The following table gives the maximum gap near the Fermi level, change in volume per atom and distance to the site's neighbours for 9 tantalum-doped crystals that contain oxygen. The values are results of PBEsol calculations run in VASP.

```
crystal,crystal structure,defect,max. gap near the Fermi level (eV),change in volume (%),mean distance to neighbours (Å)
SrTiO3,cubic perovskite,"Ta-doped, cell of 40 atoms",2.0,1.41,1.97
WSnO5,Pm,"Ta-doped, cell of 28 atoms",1.8,0.44,2.00
HfCdO3,R3c,"Ta-doped, cell of 30 atoms",2.2,-0.29,2.00
BaNaHfNbO6,F-43m,"Ta-doped, cell of 40 atoms",2.5,0.06,1.99
TiWO5,Cc,"Ta-doped, cell of 28 atoms",2.0,0.49,1.99
Sr3V2O8,R-3m,"Ta-doped, cell of 26 atoms",3.6,3.14,1.84
Hf3TiO8,I-42m,"Ta-doped, cell of 24 atoms",3.3,0.63,1.94
NbO2,I4_1/a,"Ta-doped, cell of 24 atoms",1.5,0.08,2.02
SnSiO4,C222_1,"Ta-doped, cell of 24 atoms",3.1,7.97,1.85
```

Ordering the crystals by distance to the site's neighbours shows that the maximum gap near the Fermi level mostly runs the other way. Those with a larger distance to the site's neighbours usually have a smaller maximum gap near the Fermi level. The trend does not hold for all pairs. The distance to the site's neighbours of Ta-doped HfCdO3 is larger than that of Ta-doped SrTiO3 (2.00 Å against 1.97 Å), but its maximum gap near the Fermi level is larger (2.2 eV against 2.0 eV).